Work function, surface energy and density of states near the Fermi level for a set of films with (11-20) faces

This table collects work function, surface energy and density of states near the Fermi level for 14 films with (11-20) faces, each calculated with PBE in VASP.

```
crystal         crystal structure    film  work function (eV)  surface energy (J/m²)  DOS within 0.2 eV of the Fermi level (states/eV per atom)
Ti(11-20)                  P6/mmm  11.4 Å               4.364                    2.0                                                        1.5
TaCu(11-20)               WC type   5.6 Å               3.745                    1.9                                                        1.1
TaNbC(11-20)                 P3m1   4.7 Å               3.516                    3.2                                                        0.8
AlInBi2(11-20)               R-3m   6.4 Å               4.039                    0.4                                                        0.8
NbMoCN(11-20)              P6_3mc   4.4 Å               3.833                    2.9                                                        0.7
CrN(11-20)                WC type   8.0 Å               4.224                    2.5                                                        0.7
HfMoN2(11-20)               P-6m2   7.5 Å               3.915                    1.4                                                        0.7
AlNiCu2(11-20)               P3m1   6.7 Å               4.481                    1.4                                                        0.6
InNiCu(11-20)                P3m1   6.5 Å               4.459                    1.0                                                        0.6
ZrHfCN(11-20)                P3m1   8.0 Å               3.505                    2.8                                                        0.5
ZrTiC2(11-20)                R-3m   8.0 Å               3.702                    3.2                                                        0.4
InAg(11-20)                  P3m1   6.5 Å               4.087                    0.4                                                        0.4
In2Te3(11-20)                R-3m   6.4 Å               4.870                    0.3                                                        0.4
Si2GeC(11-20)                P3m1  10.4 Å               4.304                    0.1                                                        0.2
```

The work function is largest for In2Te3(11-20) and smallest for ZrHfCN(11-20), at 4.870 eV and 3.505 eV respectively. As a rule, the entries with a larger work function are those with a lower surface energy. Compare Ti(11-20) with AlInBi2(11-20). Ti(11-20) has the larger work function, 4.364 eV against 4.039 eV, and still its surface energy of 2.0 J/m² is higher than the 0.4 J/m² of AlInBi2(11-20). TaCu(11-20) and ZrTiC2(11-20) have nearly the same work function, 3.745 eV and 3.702 eV, but clearly different surface energies, 1.9 J/m² and 3.2 J/m². A mean work function of 3.772 eV holds for the 5 crystals that contain carbon, against 4.243 eV for the rest.